Results for point defects in crystals that contain selenium: distance to the site's neighbours and density of states near the Fermi level

This report covers 7 point defects in crystals that contain selenium. For each of them I calculated the distance to the site's neighbours and density of states near the Fermi level with PBE+D3(BJ) in VASP, and the table gives the values.

\begin{tabular}{lrrrr}
\hline
crystal & crystal structure & defect & mean distance to neighbours (Å) & DOS within 0.4 eV of the Fermi level (states/eV per atom) \\
\hline
PtSnSe4 & P-3m1 & 25\% P & 2.40 & 0.31 \\
HfTi4Se7S3 & P3m1 & 11.1\% P & 2.42 & 0.29 \\
MoSnSe2S2 & P3m1 & Nb-doped, cell of 24 atoms & 2.51 & 0.26 \\
TiPtSe4 & P-3m1 & Ta-doped, cell of 24 atoms & 2.60 & 0.35 \\
TaMoSe2S2 & P3m1 & Te-doped, cell of 24 atoms & 2.71 & 0.36 \\
VMoSe2S2 & P3m1 & 25\% Bi & 2.72 & 0.32 \\
TiSeS & P-3m1 & 12.5\% Bi & 2.94 & 0.42 \\
\hline
\end{tabular}

Broadly, a crystal with a higher density of states near the Fermi level also has a larger distance to the site's neighbours in these results. I note an exception in PtSnSe4 with 25% P compared with Nb-doped MoSnSe2S2: its density of states near the Fermi level is higher (0.31 states/eV per atom versus 0.26 states/eV per atom), while its distance to the site's neighbours is smaller (2.40 Å versus 2.51 Å). TiSeS with 12.5% Bi comes out with the highest density of states near the Fermi level in the table, 0.42 states/eV per atom, while the lowest density of states near the Fermi level, 0.26 states/eV per atom, belongs to Nb-doped MoSnSe2S2.